Results for crystals that contain mercury: mean nearest-neighbour distance, density and formation energy

Below are 9 crystals that contain mercury with their mean nearest-neighbour distance, density and formation energy. The values come from calculations with PBEsol, run in VASP.

```
crystal	mean nearest-neighbour distance (Å)	density (g/cm³)	formation energy (eV/atom)
K4ZnHgCl8 (Pm)	2.59	2.84	-1.540
MgCdHgSe3 (P3m1)	2.61	5.72	-0.651
MgHg5Se3S3 (P3m1)	2.56	7.05	-0.368
CdHg4Se5 (Imm2)	2.65	7.53	-0.268
ZnHg3Te2Se2 (Cm)	2.61	7.49	-0.236
Ag2Hg4Pd3 (Fmm2)	2.81	14.05	-0.109
Ag5Hg4 (I4/mmm)	2.89	13.27	0.008
Na2ZnHgH6 (Fm-3m)	1.99	4.83	0.035
Hg6As3P (R-3m)	2.69	9.41	0.329
```

- The mean nearest-neighbour distance and the density tend to go together. A larger mean nearest-neighbour distance usually comes with a higher density.
- An exception is K4ZnHgCl8. It has a larger mean nearest-neighbour distance than MgHg5Se3S3 (2.59 Å and 2.56 Å), yet a lower density (2.84 g/cm³ and 7.05 g/cm³).
- Of these crystals, Ag5Hg4 has the largest mean nearest-neighbour distance, at 2.89 Å. Na2ZnHgH6 has the smallest mean nearest-neighbour distance, at 1.99 Å.

Not all of these crystals may be possible to make. The calculations do not show this. Some are known only on paper.